# Results for crystals that contain aluminium: Debye temperature and band gap

For 13 crystals that contain aluminium, the Debye temperature and band gap come from calculations with LDA in the unnamed code. The table collects them. The formula alone gives the mean atomic mass. No calculation was needed for it.

| crystal | structure | elastic Debye temperature (K) | band gap (eV) | mean atomic mass (u) |
|---|---|---|---|---|
| ScAlGa2S6 | R3 | 394.8 | 1.27 | 40.37 |
| AlOs2Mo | Heusler | 398.8 | 0.00 | 125.85 |
| TiTaAl2 | C2/m | 414.9 | 0.00 | 70.70 |
| Al2CoCu | Cmmm | 527.8 | 0.00 | 44.11 |
| AlGaIn2O6 | P-6m2 | 556.3 | 2.02 | 42.23 |
| AlInO3 | cubic perovskite | 594.9 | 0.00 | 37.96 |
| Al3Fe5 | Cmmm | 653.6 | 0.00 | 45.02 |
| ScAlGa2O6 | R3 | 685.7 | 3.98 | 30.74 |
| YScAl2O6 | R3 | 694.1 | 4.51 | 28.38 |
| Sc2AlInN4 | Pmmm | 782.7 | 0.72 | 35.97 |
| MgZnAl4O8 | F-43m | 799.0 | 4.71 | 23.26 |
| ScAl2InN4 | Pmmm | 807.7 | 1.88 | 33.72 |
| ScAlO3 | P6_3/mmc | 808.7 | 4.03 | 23.99 |

Of all crystals in the table, ScAlO3 has the highest Debye temperature and ScAlGa2S6 the lowest. The Debye temperature and the mean atomic mass tend to move in opposite directions. A higher Debye temperature usually comes with a lower mean atomic mass.

Compare Al3Fe5 with ScAlGa2S6. The Debye temperature is 653.6 K for Al3Fe5 and 394.8 K for ScAlGa2S6. The mean atomic mass is 45.02 u for Al3Fe5 and 40.37 u for ScAlGa2S6, so it is higher for the crystal with the higher Debye temperature. Sc2AlInN4 and ScAlGa2O6 form one more exception. The Debye temperature is higher for Sc2AlInN4 (782.7 K) than for ScAlGa2O6 (685.7 K). The mean atomic mass, however, is higher for Sc2AlInN4. It is 35.97 u, compared with 30.74 u for ScAlGa2O6. A similar Debye temperature does not mean a similar mean atomic mass. ScAlGa2S6 has 394.8 K and AlOs2Mo has 398.8 K, but their mean atomic masses are 40.37 u and 125.85 u.